Below we give the change in volume per atom and distance to the site's neighbours for 12 point defects in crystals that contain silicon, as calculated with PET-OMat-S in UPET.

| crystal | crystal structure | defect | change in volume (%) | mean distance to neighbours (Å) |
|---|---|---|---|---|
| Sc5Si3 | P6_3/mcm | Zr-doped, cell of 32 atoms | −0.234 | 3.2306 |
| Hf2SiAs3 | P-4m2 | 12.5% Zr | 0.239 | 2.8318 |
| HfTi2NiSi4 | Pm | 12.5% Mn | −0.713 | 2.6183 |
| NiMoSi | half-Heusler | 25% Ga | 1.456 | 2.4897 |
| Si7Ge5 | P3m1 | Al-doped, cell of 36 atoms | 0.891 | 2.4705 |
| Si3Ge | Pm | Al-doped, cell of 24 atoms | 0.870 | 2.4309 |
| Si | P6_3/mmc | 2.78% Ga | 0.720 | 2.3992 |
| Si13Sn | R3 | Co-doped, cell of 28 atoms | −1.524 | 2.3074 |
| Si3Sn2C5 | P3m1 | P-doped, cell of 30 atoms | 3.457 | 2.2550 |
| Si2GeN4 | Pm | 12.5% Sb | 4.054 | 1.9991 |
| Si2C3 | I-4m2 | 8.33% B | 2.058 | 1.9369 |
| SiO2 | rutile | 12.5% Al | 1.850 | 1.8743 |

The distance to the site's neighbours ranges from 1.8743 Å for SiO2 with 12.5% Al to 3.2306 Å for Zr-doped Sc5Si3. A larger change in volume per atom mostly goes with a smaller distance to the site's neighbours in this set. One exception is NiMoSi with 25% Ga: its change in volume per atom is larger than that of Co-doped Si13Sn (1.456 % against −1.524 %), yet its distance to the site's neighbours is larger (2.4897 Å against 2.3074 Å).